## Crystals of space group Pmmn with their calculated density, lattice parameter a, formation energy and band gap

The density, lattice parameter a, formation energy and band gap of 11 crystals of space group Pmmn are collected here. Each value is the result of a calculation with PBE+D3(BJ) in GPAW.

| crystal | density (g/cm³) | a (Å) | formation energy (eV/atom) | band gap (eV) |
|---|---|---|---|---|
| GaSBr | 4.38 | 3.550 | −0.8249 | 1.412 |
| TiBrO | 4.50 | 3.354 | −2.2339 | 0.000 |
| MoSnS4 | 4.77 | 3.343 | −0.4616 | 0.000 |
| ZrBrN | 4.82 | 3.596 | −1.7905 | 1.812 |
| NbMoS4 | 4.90 | 3.233 | −1.0938 | 0.000 |
| TiIN | 5.12 | 3.506 | −1.3283 | 0.000 |
| CuS | 5.18 | 2.666 | −0.0085 | 0.000 |
| NbWS4 | 6.22 | 3.230 | −1.0701 | 0.000 |
| CuSe | 6.79 | 2.792 | −0.0237 | 0.000 |
| CuTe | 7.48 | 3.131 | −0.0180 | 0.000 |
| WMoSe4 | 8.35 | 3.277 | −0.6247 | 0.784 |

At one end of the lattice parameter a column stands ZrBrN with 3.596 Å. At the other end stands CuS with 2.666 Å. In most pairs of crystals, the one with the higher formation energy has the smaller lattice parameter a. Not every crystal fits. MoSnS4 has the higher formation energy (−0.4616 eV/atom, against −1.0701 eV/atom for NbWS4) but the larger lattice parameter a (3.343 Å, against 3.230 Å).